Calculated distance to the site's neighbours and change in volume per atom of silicon-doped crystals that contain oxygen

The table covers 10 silicon-doped crystals that contain oxygen. Their distance to the site's neighbours and change in volume per atom were obtained from calculations with rigid-ion Morse in LAMMPS.

```
crystal    crystal structure                      defect  mean distance to neighbours (Å)  change in volume (%)
Ca2SnO4                 Pbam  Si-doped, cell of 28 atoms                             1.91                 −2.92
SnO2                P4_2/mnm  Si-doped, cell of 24 atoms                             1.89                 −3.86
ZrTiO4                 I-4m2  Si-doped, cell of 30 atoms                             1.89                 −1.92
MgSnO3                   R-3  Si-doped, cell of 40 atoms                             1.88                 −2.12
TiO2                P4_2/mnm  Si-doped, cell of 24 atoms                             1.87                 −2.56
GeSnO4                Pmn2_1  Si-doped, cell of 24 atoms                             1.87                 −4.15
Zn2GeSnO6                 R3  Si-doped, cell of 40 atoms                             1.86                 −0.81
ZnGeO3                   R3c  Si-doped, cell of 40 atoms                             1.86                 −0.81
GeO2                P4_2/mnm  Si-doped, cell of 24 atoms                             1.85                 −1.36
Mg2GeO4               spinel  Si-doped, cell of 56 atoms                             1.63                 −0.82
```

For Si-doped GeSnO4 and Si-doped ZnGeO3 the distance to the site's neighbours nearly matches (1.87 Å, 1.86 Å), while the change in volume per atom clearly does not (−4.15 %, −0.81 %). Across the table, the change in volume per atom largely falls as the distance to the site's neighbours rises.

Si-doped ZrTiO4 has a larger distance to the site's neighbours than Si-doped GeSnO4, 1.89 Å against 1.87 Å, but a larger change in volume per atom, −1.92 % against −4.15 %. This runs against the trend. Crystals that contain tin, 5 in total, average −2.77 % in change in volume per atom. The remaining crystals average −1.49 %.